I used VASP with PBEsol to calculate the formation energy and volume per atom of 14 crystals that contain lutetium. The table collects the results. No calculation was needed for the mean atomic mass, since the formula fixes it.

| crystal | formation energy (eV/atom) | mean atomic mass (u) | volume per atom (Å³) |
|---|---|---|---|
| LuYB8 (Pmc2_1) | -0.6012 | 35.0 | 9.777 |
| KLuMgH6 (P3m1) | -0.2546 | 27.2 | 9.944 |
| Lu2AsPO8 (I-4m2) | -2.8413 | 48.7 | 11.810 |
| Lu2Sc3N5 (Immm) | -2.0656 | 55.5 | 11.914 |
| LuTa2InO8 (P2) | -2.8713 | 65.0 | 12.265 |
| Lu2InSbO6 (R3) | -2.4793 | 68.3 | 13.687 |
| LuY2ScO6 (R3) | -3.5704 | 49.4 | 14.385 |
| Lu2Al8Co (P4/mmm) | -0.4526 | 56.8 | 17.025 |
| Lu6ZnGeC2 (P4/mmm) | -0.5140 | 121.2 | 20.135 |
| LuTaSe4 (P-4m2) | -0.8607 | 112.0 | 23.074 |
| LuHg (CsCl type) | -0.5392 | 187.8 | 23.193 |
| La4LuSc3Si4 (C2/m) | -0.6208 | 81.5 | 24.706 |
| LuCuSbI (P3m1) | -0.3340 | 121.8 | 28.490 |
| LuSe (zinc blende) | -1.2119 | 127.0 | 29.259 |

The volume per atom ranges from 9.777 Å³ for LuYB8 to 29.259 Å³ for LuSe. The mean atomic mass tends to grow with the volume per atom, with some exceptions.

One deviation concerns LuY2ScO6 and LuTa2InO8: with 14.385 Å³ against 12.265 Å³, LuY2ScO6 has the larger volume per atom, yet its mean atomic mass, 49.4 u, is lower than the 65.0 u of LuTa2InO8. The tendency likewise fails for Lu2Al8Co and Lu2InSbO6. With 17.025 Å³, Lu2Al8Co has the larger volume per atom of the two (Lu2InSbO6: 13.687 Å³), and still its mean atomic mass of 56.8 u is lower than the 68.3 u of Lu2InSbO6. For the crystals that contain oxygen, 4 in all, the volume per atom averages 13.037 Å³, while the others average 19.752 Å³.